The table lists 13 sheets that contain bromine. For each, the mean nearest-neighbour distance and ionisation energy come from PBEsol calculations run in GPAW 26.7.0.

<table>
<tr><th>crystal</th><th>mean nearest-neighbour distance (Å)</th><th>ionisation energy (eV)</th></tr>
<tr><td>As2BrClO2</td><td>2.0968</td><td>7.0</td></tr>
<tr><td>CrCoS2Br2</td><td>2.3248</td><td>5.6</td></tr>
<tr><td>SnBrN</td><td>2.3259</td><td>6.3</td></tr>
<tr><td>ZrBrN</td><td>2.3761</td><td>6.3</td></tr>
<tr><td>CdGeBr4Cl2</td><td>2.4476</td><td>7.1</td></tr>
<tr><td>CaGeBr5Cl</td><td>2.4804</td><td>7.2</td></tr>
<tr><td>ZnCo3Br8</td><td>2.5485</td><td>5.8</td></tr>
<tr><td>Mg2Br3Cl</td><td>2.5864</td><td>6.6</td></tr>
<tr><td>Na2ReIBr5</td><td>2.6237</td><td>6.1</td></tr>
<tr><td>MnBr2</td><td>2.6629</td><td>5.8</td></tr>
<tr><td>Mg2PbBr6</td><td>2.7088</td><td>6.7</td></tr>
<tr><td>GeBr2</td><td>2.7957</td><td>6.4</td></tr>
<tr><td>BiSbI2Br4</td><td>2.8657</td><td>6.5</td></tr>
</table>

For this set, the ionisation energy and the mean nearest-neighbour distance appear unrelated. Of the crystals in the table, BiSbI2Br4 has the largest mean nearest-neighbour distance, 2.8657 Å, and As2BrClO2 the smallest mean nearest-neighbour distance, 2.0968 Å.